Each row is one of 16 crystals of space group I-42d. The columns hold maximum zone-centre phonon frequency without LO shift and minimum optical phonon frequency. The values come from PET-OMat-S calculations run in UPET.

\begin{tabular}{lrr}
\hline
crystal & max. phonon at Γ, no LO shift (cm⁻¹) & min. optical phonon at Γ (cm⁻¹) \\
\hline
AlAgSe2 & 343.46 & 27.2 \\
AgInTe2 & 152.76 & 28.2 \\
AgGaS2 & 333.36 & 35.9 \\
CdPbP2 & 288.62 & 44.3 \\
TlCuSe2 & 184.94 & 44.6 \\
InCuTe2 & 161.56 & 46.5 \\
CdSiAs2 & 368.12 & 46.8 \\
ZnSnAs2 & 224.53 & 56.7 \\
MgSnAs2 & 273.13 & 61.3 \\
ZnGeAs2 & 258.24 & 70.4 \\
NaInS2 & 312.91 & 76.7 \\
ZnSiAs2 & 382.04 & 80.3 \\
GeS2 & 382.96 & 86.1 \\
GeSn2N4 & 745.52 & 88.7 \\
Si2PbN4 & 887.92 & 103.2 \\
Si2GeC & 682.53 & 148.1 \\
\hline
\end{tabular}

Crystals with a higher maximum zone-centre phonon frequency without LO shift mostly have a higher minimum optical phonon frequency as well. AlAgSe2 and ZnSnAs2 run against this tendency. The maximum zone-centre phonon frequency without LO shift of AlAgSe2 is higher, at 343.46 cm⁻¹ against 224.53 cm⁻¹. Yet its minimum optical phonon frequency is lower, at 27.2 cm⁻¹ against 56.7 cm⁻¹. In ZnSiAs2 80.3 cm⁻¹, ZnGeAs2 70.4 cm⁻¹, ZnSnAs2 56.7 cm⁻¹, one element goes down its group of the periodic table. The minimum optical phonon frequency decreases steadily along the series. The minimum optical phonon frequency ranges from 27.2 cm⁻¹ for AlAgSe2 to 148.1 cm⁻¹ for Si2GeC.